Lattice parameter c and longitudinal speed of sound for a set of crystals with the wurtzite structure

This section reports lattice parameter c and longitudinal speed of sound of 14 crystals with the wurtzite structure, computed with MACE-MPA-0 in MACE.

| crystal | c (Å) | longitudinal speed of sound (km/s) |
|---|---|---|
| SiC | 5.08 | 11.76 |
| MgO | 5.18 | 8.22 |
| GaN | 5.25 | 6.99 |
| SiGe | 6.51 | 6.03 |
| GaP | 6.39 | 5.87 |
| ZnO | 5.32 | 5.83 |
| MgSe | 6.89 | 4.76 |
| ZnSe | 6.65 | 4.31 |
| GaSb | 7.13 | 3.99 |
| InAs | 7.18 | 3.94 |
| MgTe | 7.51 | 3.72 |
| HgO | 6.02 | 3.07 |
| AcN | 6.37 | 3.04 |
| CdTe | 7.70 | 3.00 |

The longitudinal speed of sound ranges from 3.00 km/s for CdTe to 11.76 km/s for SiC. There is a tendency for the longitudinal speed of sound to be lower in crystals whose lattice parameter c is larger, with some exceptions. MgSe and HgO do not follow this tendency. MgSe has the larger lattice parameter c (6.89 Å against 6.02 Å), but its longitudinal speed of sound (4.76 km/s) is higher than that of HgO (3.07 km/s). A further exception is GaSb. Its lattice parameter c is larger than that of AcN (7.13 Å against 6.37 Å), yet its longitudinal speed of sound is higher (3.99 km/s against 3.04 km/s). A similar lattice parameter c does not imply a similar longitudinal speed of sound: SiC and MgO have lattice parameters c of 5.08 Å and 5.18 Å, but longitudinal speeds of sound of 11.76 km/s and 8.22 km/s.